For 12 crystals of four elements, the density of states near the Fermi level, volume per atom, formation energy and maximum atomic spin moment were computed at the PBEsol level with VASP 6.6.1. The values are given in the table.

```
crystal      structure  DOS within 0.2 eV of the Fermi level (states/eV per atom)  volume per atom (Å³)  formation energy (eV/atom)  max. spin moment of an atom (μB)
FeCoPd2B2         Fmm2                                                        0.8                  10.2                      -0.067                               2.3
CrFeCoNi          Pmm2                                                        1.0                  10.5                       0.015                               2.1
LaTi2FeO6        I-42m                                                        0.5                  11.0                      -2.740                               3.4
Fe5Co2Ni2Pd     P4/mmm                                                        1.1                  11.5                       0.052                               2.8
Ca2NbFeO6       P4/mmm                                                        0.3                  11.6                      -2.579                               2.3
Fe2BiPO6           R3m                                                        0.4                  12.0                      -1.288                               3.4
Cr2AuBiO6         Pmm2                                                        0.3                  12.1                      -1.282                               1.9
Co3Pd2RuSi3       Amm2                                                        0.9                  12.1                      -0.511                               0.8
HfVSiC             R3m                                                        0.7                  13.3                      -0.556                               0.3
Ti4FeCoIr2        R-3m                                                        0.7                  13.8                      -0.675                               1.2
CaCoNiGe2        I-4m2                                                        0.7                  15.9                      -0.539                               0.6
CdFe4P4S        I4/mmm                                                        0.7                  17.1                       0.130                               0.9
```

Grouping the crystals showed a mean maximum atomic spin moment of 2.3 μB for the 8 that contain iron, against 0.9 μB for all others. Crystals with a larger maximum atomic spin moment mostly showed a smaller volume per atom. Against this tendency, the maximum atomic spin moment of Fe2BiPO6 (3.4 μB) exceeded that of CrFeCoNi (2.1 μB), while the volume per atom of Fe2BiPO6, at 12.0 Å³, was larger than that of CrFeCoNi, at 10.5 Å³. The calculations did not show that all of the crystals can be prepared. Some of them exist only on paper.